Here we look at 18 crystals that contain cadmium. The table shows their effective electron mass and effective hole mass. We calculated these values with PBEsol, using VASP 6.6.1. The structures used here were not relaxed with the same method. They were relaxed beforehand with PBE. The mean atomic mass was not computed by the program. It is simply worked out from the formula.

| crystal | structure | mean atomic mass (u) | electron mass (mₑ) | hole mass (mₑ) |
|---|---|---|---|---|
| CdPbSeS | R3m | 107.66 | 0.212 | 0.484 |
| MgZnCdTe3 | P3m1 | 97.48 | 0.090 | 0.209 |
| MgZn3CdTe5 | R3m | 97.09 | 0.076 | 0.229 |
| Cd3TeSeS | Imm2 | 95.98 | 0.045 | 0.118 |
| CdPbS2 | P3m1 | 95.93 | 0.408 | 0.765 |
| Li2CdSiTe4 | I-4 | 83.10 | 0.590 | 0.418 |
| Mg2Cd4Se5S | P3m1 | 77.10 | 0.107 | 0.318 |
| InCd2SbS4Br2 | Cm | 74.94 | 0.344 | 0.755 |
| Mg2ZnCd3Se5S | P3m1 | 73.18 | 0.112 | 0.307 |
| CdZnS2 | P3m1 | 60.48 | 0.133 | 0.366 |
| ZnCdSn2O4 | Cm | 59.90 | 0.303 | 0.943 |
| ZnCdSn2O6 | R3 | 51.12 | 0.158 | 2.511 |
| ZnCdP4 | F222 | 50.28 | 0.298 | 0.848 |
| MgZn3CdS5 | R3m | 49.32 | 0.162 | 0.506 |
| TiCd2O4 | Pbam | 48.10 | 0.262 | 1.145 |
| Y2ZrCdO6 | P2_1/c | 47.74 | 0.498 | 1.311 |
| MgZn3Cd2O6 | Cm | 45.10 | 0.116 | 0.348 |
| MgZn2CdO4 | P-42m | 41.43 | 0.157 | 0.440 |

A pattern appears when we sort by effective hole mass. As the effective hole mass becomes larger, the effective electron mass mostly becomes larger. Some crystals may break the pattern. Not every crystal follows this trend. Compare ZnCdSn2O6 with Li2CdSiTe4. ZnCdSn2O6 has the larger effective hole mass of the two, 2.511 mₑ against 0.418 mₑ. Yet its effective electron mass is smaller, 0.158 mₑ against 0.590 mₑ.